Calculated effective electron mass, band gap and mean nearest-neighbour distance of crystals of four elements

For 11 crystals of four elements, the table gives the effective electron mass, band gap and mean nearest-neighbour distance. These are calculated values, obtained with PBEsol in Quantum ESPRESSO. The band gaps here come from PBEsol, which usually gives smaller values than measurement does.

| crystal | electron mass (mₑ) | band gap (eV) | mean nearest-neighbour distance (Å) |
|---|---|---|---|
| Cs2AgSbCl6 (Fm-3m) | 0.4 | 1.1 | 2.86 |
| Rb2K2ZnP2 (R3m) | 0.3 | 0.9 | 2.85 |
| Sr2H2BrCl (P4mm) | 0.5 | 3.7 | 2.67 |
| Al2Ga2As3P (Cm) | 0.1 | 1.0 | 2.41 |
| Al4GaAs3N2 (I-4m2) | 0.2 | 0.9 | 2.21 |
| Ba2ScNbO6 (Pmm2) | 0.8 | 1.1 | 2.14 |
| LiTa2AgO6 (R-3) | 0.5 | 1.9 | 2.02 |
| MgZnCd2O4 (Cmc2_1) | 0.1 | 0.5 | 2.02 |
| MgScGaO4 (R3m) | 0.4 | 3.3 | 1.97 |
| Sc2AlB5N8 (Cm) | 0.9 | 1.9 | 1.57 |
| GePbB2O6 (R-3) | 0.6 | 3.7 | 1.55 |

Crystals with a larger band gap mostly have a larger effective electron mass as well. One exception: MgScGaO4 has a larger band gap than Ba2ScNbO6 (3.3 eV against 1.1 eV), while its effective electron mass is smaller (0.4 mₑ against 0.8 mₑ). The mean effective electron mass is 0.7 mₑ for the 3 crystals that contain scandium and 0.3 mₑ for all the others.